Computed electron affinity and minimum direct gap of films with (100) faces that contain sulfur

The table lists 12 films with (100) faces that contain sulfur with their electron affinity and minimum direct gap. All values were calculated with PBEsol in GPAW.

```
crystal,crystal structure,film,electron affinity (eV),minimum direct gap (eV)
RbLiS(100),P4/nmm,13.1 Å,1.5,2.4
NaHS(100),P2_1/m,11.3 Å,2.0,3.0
Ag3PS4(100),Pmn2_1,3.8 Å,3.5,1.9
Cd2PbS3(100),Imm2,6.3 Å,3.6,1.7
Li3PS4(100),I-42m,13.9 Å,3.6,2.2
KCuS2(100),Cmcm,5.4 Å,3.7,1.0
GePbSeS(100),Pmn2_1,4.1 Å,3.7,1.4
Zn6TeSe3S2(100),C2,17.9 Å,4.0,1.5
Cd5TeSe2S2(100),Imm2,8.6 Å,4.2,1.5
GaInTeS(100),Pmn2_1,8.2 Å,4.9,0.7
Ga2SeS(100),Pmn2_1,5.6 Å,5.1,0.4
HfSnS4(100),P2_1,18.6 Å,5.8,0.6
```

At the top of the range lies NaHS(100), with a minimum direct gap of 3.0 eV. At the bottom lies Ga2SeS(100), with 0.4 eV. The minimum direct gap and the electron affinity tend to move in opposite directions. Where the minimum direct gap is larger, the electron affinity is mostly smaller. Cd5TeSe2S2(100) is an exception. Its minimum direct gap is larger than that of KCuS2(100) (1.5 eV against 1.0 eV). Yet its electron affinity, 4.2 eV, is larger than that of KCuS2(100), 3.7 eV.